### Calculated volume per atom, formation energy and minimum direct gap for crystals that contain antimony

For 8 crystals that contain antimony, the volume per atom, formation energy and minimum direct gap were computed at the r2SCAN+rVV10 level with the unnamed code. The table gives the results. The mean atomic mass column is computed from the chemical formula alone.

\begin{tabular}{lrrrrr}
\hline
crystal & structure & volume per atom (Å³) & mean atomic mass (u) & formation energy (eV/atom) & minimum direct gap (eV) \\
\hline
Bi3SbTe6 & Pm & 34.52 & 151 & -0.233 & 0.588 \\
Ge2BiSbTe5 & R3m & 31.07 & 124 & -0.112 & 0.289 \\
Ge2Sb2Te5 & P-3m1 & 29.95 & 114 & -0.086 & 0.344 \\
Sb2TeSe2 & R3m & 28.95 & 106 & -0.232 & 0.528 \\
NbFeSb & half-Heusler & 17.19 & 90 & -0.271 & 1.412 \\
GeBiSbS4 & R3m & 23.94 & 76 & -0.324 & 0.294 \\
CuSbS2 & Pnma & 20.54 & 62 & -0.384 & 1.042 \\
Al4SbAsP2 & R3m & 23.01 & 46 & -0.518 & 1.150 \\
\hline
\end{tabular}

The formation energy is highest for Ge2Sb2Te5 at -0.086 eV/atom and lowest for Al4SbAsP2 at -0.518 eV/atom. The mean atomic mass and the formation energy tend to move together. Where the mean atomic mass is higher, the formation energy is mostly higher too. Bi3SbTe6 and Ge2Sb2Te5 go against this tendency. Bi3SbTe6 has the higher mean atomic mass (151 u against 114 u), yet its formation energy, -0.233 eV/atom, is lower than that of Ge2Sb2Te5, -0.086 eV/atom. The mean formation energy is -0.166 eV/atom for the 4 crystals that contain tellurium and -0.374 eV/atom for the remaining ones.